### Calculated elastic constant C12 and elastic constant C33 of crystals that contain arsenic

The elastic constant C12 and elastic constant C33 of 15 crystals that contain arsenic were calculated with SevenNet at the SevenNet-0 level and are collected in the table.

| crystal | C12 (GPa) | C33 (GPa) |
|---|---|---|
| CrPtAs (P-62m) | 160.28 | 130.91 |
| CoPtAsI (P3m1) | 110.60 | 194.05 |
| Ga2In3As3N2 (R3m) | 100.22 | 93.43 |
| GaB3Sb2As2 (P3m1) | 74.43 | 171.48 |
| Al4AsP3 (R-3m) | 72.01 | 180.17 |
| Al2AsP (P3m1) | 56.49 | 140.90 |
| Al7As6P (R3m) | 49.33 | 128.32 |
| Ga2AsP (R3m) | 46.82 | 114.45 |
| GaInBAs3 (P3m1) | 42.88 | 119.95 |
| LaGdAs2O8 (I-4m2) | 41.89 | 261.51 |
| In6AsP5 (P3m1) | 39.87 | 85.02 |
| AlGa2In2As5 (R3m) | 37.56 | 87.91 |
| GaIn2As3 (P3m1) | 34.10 | 75.77 |
| Ga2In3Sb2As3 (R3m) | 29.71 | 73.11 |
| GaIn4Bi3As2 (I-4m2) | 28.22 | 55.12 |

At the top end, CrPtAs reaches an elastic constant C12 of 160.28 GPa, and at the bottom end GaIn4Bi3As2 has 28.22 GPa. The elastic constant C12 generally follows the elastic constant C33: where one is higher, the other is usually higher. One exception is LaGdAs2O8, whose elastic constant C33 of 261.51 GPa is higher than the 93.43 GPa of Ga2In3As3N2, whilst its elastic constant C12, 41.89 GPa, is lower than 100.22 GPa.